**Films that contain titanium: surface energy and work function**

We ran PBE calculations in CP2K 2026.2 for 10 films that contain titanium. The table shows the resulting surface energy and work function.

| crystal | crystal structure | film | surface energy (J/m²) | work function (eV) |
|---|---|---|---|---|
| TiIrO4(010) | Cmmm | 6.5 Å | 0.8 | 6.1 |
| TiH2(111) | fluorite | 23.0 Å | 1.3 | 4.1 |
| Ti3Pd5(110) | P4/mmm | 4.7 Å | 1.5 | 4.3 |
| TiSi(100) | Cmmm | 5.5 Å | 1.7 | 3.9 |
| Ti3Pt3SiGe2(100) | I-4m2 | 4.2 Å | 1.7 | 4.4 |
| TiNbSi4(110) | F222 | 4.2 Å | 1.9 | 4.2 |
| TiTaSi2(100) | Immm | 5.4 Å | 2.1 | 4.2 |
| HfTiSi2(010) | Pmc2_1 | 10.3 Å | 2.4 | 4.0 |
| Ti3CN2(001) | Immm | 13.6 Å | 2.6 | 2.9 |
| Ti2N(100) | rutile | 12.4 Å | 2.8 | 3.1 |

On the whole, the surface energy is lower in crystals whose work function is larger. Ti3Pt3SiGe2(100) breaks the pattern when set beside TiH2(111). Its work function is larger (4.4 eV against 4.1 eV). Its surface energy, however, is higher (1.7 J/m² against 1.3 J/m²). The largest work function in the table belongs to TiIrO4(010), at 6.1 eV. The smallest belongs to Ti3CN2(001), at 2.9 eV.